This table collects calculated values of bulk moduli for 6 crystals that contain carbon. The calculations used LDA as implemented in the unnamed code. The mean atomic mass in the table comes from the chemical formula, not from the calculations.

```
crystal  structure  mean atomic mass (u)  bulk modulus (GPa)
MgCO3         R-3c                    17                 121
ScRh3C       Pm-3m                    73                 256
Cr2C         P-3m1                    39                 289
Co2C          Pnnm                    43                 311
W2C           Pnnm                   127                 368
WC           Fm-3m                    98                 406
```

Crystals with a higher mean atomic mass tend to have a higher bulk modulus as well. The tendency does not hold for ScRh3C and Cr2C. Although the mean atomic mass is higher for ScRh3C, at 73 u compared with 39 u, its bulk modulus of 256 GPa is lower than the 289 GPa of Cr2C.